Films that contain aluminium, with calculated surface energy and mean nearest-neighbour distance

This table holds calculated surface energy and mean nearest-neighbour distance for 11 films that contain aluminium. The method was PET-OMat-S, and the program UPET.

```
crystal            crystal structure    film  surface energy (J/m²)  mean nearest-neighbour distance (Å)
AlCuTe2(110)                   I-42d   8.6 Å                   0.33                                2.568
Al2GaIn2Sb5(100)                Imm2   9.1 Å                   0.43                                2.723
AlIn4As2P3(11-20)                R3m   6.2 Å                   0.55                                2.522
AlGa4As3P2(100)                I-4m2   5.9 Å                   0.69                                2.414
AlGaInP3(010)                   Imm2   9.9 Å                   0.73                                2.405
Al2Pt(111)              antifluorite   6.8 Å                   1.06                                2.518
AlPd(110)                  CsCl type   8.6 Å                   1.07                                2.605
AlWCN(11-20)                    P3m1   4.7 Å                   1.68                                1.909
AlNiCu(100)                     I4mm   7.3 Å                   1.92                                2.452
GaAlN2(100)                    P-4m2  11.0 Å                   1.99                                1.894
Sc2AlN3(10-10)                 P-3m1   8.0 Å                   2.76                                2.014
```

The largest mean nearest-neighbour distance in the table is that of Al2GaIn2Sb5(100), at 2.723 Å, and the smallest is that of GaAlN2(100), at 1.894 Å. As a tendency, the crystals whose mean nearest-neighbour distance is larger show a lower surface energy.

Against the tendency, AlPd(110) shows a larger mean nearest-neighbour distance than AlGa4As3P2(100) (2.605 Å against 2.414 Å) together with a higher surface energy (1.07 J/m² against 0.69 J/m²). Likewise, AlNiCu(100) has the larger mean nearest-neighbour distance when compared with AlGaInP3(010), with 2.452 Å against 2.405 Å. Its surface energy is nevertheless higher: 1.92 J/m² for AlNiCu(100) and 0.73 J/m² for AlGaInP3(010).